The table lists the Fermi velocity, maximum atomic spin moment and density of states near the Fermi level of 6 crystals with the half-Heusler structure, calculated with PBE in FLEUR MaX-R8.1. A relaxation with PBEsol provides the crystal structures used here. We obtain the mean atomic mass from the formula, not from the calculations.

```json
[
  {"crystal": "MnPtSb", "mean Fermi velocity (×10⁵ m/s)": 7.9, "max. spin moment of an atom (μB)": 3.769, "mean atomic mass (u)": 123.9, "DOS within 0.2 eV of the Fermi level (states/eV per atom)": 0.3},
  {"crystal": "MnPtAs", "mean Fermi velocity (×10⁵ m/s)": 6.4, "max. spin moment of an atom (μB)": 3.710, "mean atomic mass (u)": 108.3, "DOS within 0.2 eV of the Fermi level (states/eV per atom)": 0.3},
  {"crystal": "MnPtSn", "mean Fermi velocity (×10⁵ m/s)": 5.2, "max. spin moment of an atom (μB)": 3.638, "mean atomic mass (u)": 122.9, "DOS within 0.2 eV of the Fermi level (states/eV per atom)": 0.6},
  {"crystal": "TiVSi", "mean Fermi velocity (×10⁵ m/s)": 3.3, "max. spin moment of an atom (μB)": 1.972, "mean atomic mass (u)": 42.3, "DOS within 0.2 eV of the Fermi level (states/eV per atom)": 1.1},
  {"crystal": "CoCuPt", "mean Fermi velocity (×10⁵ m/s)": 2.3, "max. spin moment of an atom (μB)": 1.924, "mean atomic mass (u)": 105.9, "DOS within 0.2 eV of the Fermi level (states/eV per atom)": 1.2},
  {"crystal": "TiCuPt", "mean Fermi velocity (×10⁵ m/s)": 2.8, "max. spin moment of an atom (μB)": 0.487, "mean atomic mass (u)": 102.2, "DOS within 0.2 eV of the Fermi level (states/eV per atom)": 1.3}
]
```

A larger maximum atomic spin moment tends to go with a lower density of states near the Fermi level. Averaged over the 3 crystals that contain manganese, the maximum atomic spin moment is 3.706 μB. The remaining crystals average 1.461 μB. The maximum atomic spin moment ranges from 0.487 μB for TiCuPt to 3.769 μB for MnPtSb.